# Calculated density and volume per atom of crystals of space group R3m

The table lists the density and volume per atom of 8 crystals of space group R3m, calculated with AM05 in SIESTA 5.4.2. The mean atomic mass follows directly from the formula of each crystal and is not a calculated result.

| crystal | mean atomic mass (u) | density (g/cm³) | volume per atom (Å³) |
|---|---|---|---|
| Hg2TeSe | 151.9 | 7.8 | 32.43 |
| In2SbAs | 106.6 | 5.5 | 32.11 |
| SrMgTeSe | 79.6 | 4.7 | 28.32 |
| CuBiSe2 | 107.6 | 6.6 | 27.14 |
| Al2SbAs | 62.7 | 3.9 | 26.41 |
| Ga2SbAs | 84.0 | 5.3 | 26.24 |
| CaMnSeS | 51.5 | 4.1 | 20.75 |
| ZnCdO2 | 52.4 | 6.2 | 14.02 |

The volume per atom is largest for Hg2TeSe, with 32.43 Å³, and smallest for ZnCdO2, with 14.02 Å³. Crystals with a larger volume per atom tend to have a higher mean atomic mass as well, though not without exceptions. An exception is seen for In2SbAs and CuBiSe2: In2SbAs has the larger volume per atom of the two (32.11 Å³ against 27.14 Å³), yet its mean atomic mass is lower (106.6 u against 107.6 u). Hg2TeSe and In2SbAs have nearly the same volume per atom (32.43 Å³ and 32.11 Å³) but clearly different values of the mean atomic mass (151.9 u and 106.6 u). The series Al2SbAs 26.41 Å³, Ga2SbAs 26.24 Å³, In2SbAs 32.11 Å³, in which one element is exchanged down its group, shows the volume per atom rising at some steps and falling at others.